Calculations with MACE-MPA-0, carried out in MACE 0.3.16, provide the lattice parameter c and mean nearest-neighbour distance of the 11 crystals of the NiAs type that contain arsenic listed below.

| crystal | c (Å) | mean nearest-neighbour distance (Å) |
|---|---|---|
| LaAs | 7.5156 | 3.112 |
| TaAs | 6.8898 | 2.612 |
| MoAs | 6.7048 | 2.546 |
| ScAs | 6.6657 | 2.783 |
| GaAs | 6.4093 | 2.693 |
| TiAs | 6.1935 | 2.625 |
| CrAs | 5.8404 | 2.545 |
| RuAs | 5.7310 | 2.524 |
| MnAs | 5.5886 | 2.549 |
| IrAs | 5.4327 | 2.563 |
| CoAs | 5.0248 | 2.414 |

A tendency is apparent: where the mean nearest-neighbour distance is larger, the lattice parameter c is usually larger as well. One exception is TiAs, compared with MoAs. Although the mean nearest-neighbour distance of TiAs is larger (2.625 Å against 2.546 Å), its lattice parameter c (6.1935 Å) is smaller than that of MoAs (6.7048 Å). The largest lattice parameter c in the table belongs to LaAs (7.5156 Å). The smallest belongs to CoAs (5.0248 Å).